Here are the calculated outward shift of the neighbours, maximum shift of a host atom and defect formation energy of 9 point defects in crystals that contain manganese. Method: PET-OMat-S, run in UPET 0.3.1.

```
crystal  crystal structure                                                defect  mean outward shift of neighbours (Å)  max. shift of a host atom (Å)  defect formation energy (eV)
MnCrB2                Amm2                   Mn-on-Cr antisite, cell of 24 atoms                                 -0.01                          0.016                         -0.02
Mn2RuSi              F-43m  Mn vacancy (next to 4 Mn and 4 Ru), cell of 31 atoms                                 -0.02                          0.037                          1.90
MnGa2S4                I-4            Ga vacancy (site 2 of 2), cell of 34 atoms                                 -0.35                          0.579                          3.80
MnPtSb        half-Heusler                   Sb-on-Mn antisite, cell of 24 atoms                                  0.03                          0.092                          0.67
MnAlCu2            Heusler                          Cu vacancy, cell of 31 atoms                                 -0.07                          0.083                          0.93
MnNi2Si            Heusler                   Si-on-Ni antisite, cell of 32 atoms                                  0.05                          0.125                          1.51
LiMnPd2            Heusler                   Mn-on-Pd antisite, cell of 32 atoms                                  0.07                          0.072                          1.73
Mn6SnBi              P-6m2           Mn vacancy (12-fold site), cell of 23 atoms                                  0.00                          0.122                          0.98
MnSi                 P2_13                   Si-on-Mn antisite, cell of 32 atoms                                  0.03                          0.167                          2.68
```

There is no clear trend between outward shift of the neighbours and defect formation energy among these crystals. Of all crystals here, the Mn-on-Pd antisite in LiMnPd2 has the largest outward shift of the neighbours (0.07 Å) and the Ga vacancy in MnGa2S4 the smallest outward shift of the neighbours (-0.35 Å).

Defect energies are for neutral defects, with atoms exchanged with the pure elements.